# Density and mean nearest-neighbour distance for a set of crystals of space group C222

For 15 crystals of space group C222 we tabulate the density and mean nearest-neighbour distance. These are computed results, obtained with PET-OMat-S using UPET. Bear in mind that the mean atomic mass is a property of the formula alone and not an output of the calculations.

| crystal | density (g/cm³) | mean nearest-neighbour distance (Å) | mean atomic mass (u) |
|---|---|---|---|
| Hf2CoPt3Si4 | 12.10 | 2.447 | 111.3 |
| Ta2NbGe6 | 9.98 | 2.681 | 99.0 |
| Hf2CoRu3Si4 | 9.18 | 2.447 | 83.1 |
| NbMo2Ge6 | 8.41 | 2.647 | 80.1 |
| AgAuSn8 | 7.86 | 2.921 | 125.5 |
| CuAuSn8 | 7.86 | 2.815 | 121.0 |
| ZrTa2Si6 | 7.49 | 2.604 | 69.1 |
| Hg5TeSe2S2 | 7.39 | 2.679 | 135.3 |
| Cr2WSi6 | 6.71 | 2.480 | 50.7 |
| ZrTi3Si4Ge4 | 5.58 | 2.613 | 53.1 |
| ZrTi2VSi6Ge2 | 5.10 | 2.581 | 46.0 |
| ZrTi2VO8 | 4.09 | 1.956 | 30.5 |
| Sc2GeSnSb2S8 | 4.00 | 2.621 | 55.8 |
| WSi2O6 | 3.83 | 1.663 | 37.3 |
| Al6AsP5 | 2.54 | 2.393 | 32.6 |

Of the crystals listed, AgAuSn8 has the largest mean nearest-neighbour distance (2.921 Å) and WSi2O6 the smallest (1.663 Å). As a general trend, a crystal with a higher mean atomic mass tends to have a larger mean nearest-neighbour distance too.

The trend does not hold for Hf2CoPt3Si4 and Sc2GeSnSb2S8. Although the mean atomic mass of Hf2CoPt3Si4 is higher (111.3 u against 55.8 u), its mean nearest-neighbour distance of 2.447 Å is smaller than the 2.621 Å of Sc2GeSnSb2S8. Compare also Hf2CoRu3Si4 with ZrTi3Si4Ge4. Of the two, Hf2CoRu3Si4 has the higher mean atomic mass, 83.1 u as opposed to 53.1 u, and yet the smaller mean nearest-neighbour distance, 2.447 Å as opposed to 2.613 Å.